## Table: isotopically pure lattice thermal conductivity at 300 K, heat capacity at 300 K and c-axis phonon-limited electron mobility at 300 K for crystals that contain boron

This page gives calculated isotopically pure lattice thermal conductivity at 300 K, heat capacity at 300 K and c-axis phonon-limited electron mobility at 300 K for 9 crystals that contain boron. The calculations were done in Quantum ESPRESSO at the PBEsol level. The mobility also draws on other calculations: HSE06 bands from VASP, and GGA electron–phonon couplings from Quantum ESPRESSO.

```
crystal  structure  lattice thermal conductivity at 300 K, single isotopes (W/(m K))  isobaric heat capacity at 300 K (J/(K·mol of atoms))  c-axis phonon-limited electron mobility at 300 K (cm²/(V s))
BPSe4          I-4                                                               5.9                                                    22                                                         74.19
AlBAs2         R3m                                                              56.8                                                    21                                                        449.72
AlBP2          R3m                                                              62.3                                                    19                                                        594.40
AlBP2         P3m1                                                              57.4                                                    19                                                        740.82
AlBP2        P-4m2                                                              90.8                                                    19                                                        309.14
BAs       wurtzite                                                            1029.6                                                    17                                                        178.45
AlBAsN         R3m                                                             133.1                                                    17                                                        437.10
B3AsN2       I-4m2                                                             118.0                                                    13                                                        169.71
BN        wurtzite                                                            1287.5                                                     8                                                       2895.77
```

There is a rough trend that the isotopically pure lattice thermal conductivity at 300 K is lower where the heat capacity at 300 K is higher. BAs and B3AsN2 go the other way. Although the heat capacity at 300 K of BAs (17 J/(K·mol of atoms)) is higher than that of B3AsN2 (13 J/(K·mol of atoms)), the isotopically pure lattice thermal conductivity at 300 K of BAs (1029.6 W/(m K)) is higher than that of B3AsN2 (118.0 W/(m K)). Averaged over the 3 crystals that contain nitrogen, the heat capacity at 300 K is 13 J/(K·mol of atoms). For the rest it is 20 J/(K·mol of atoms).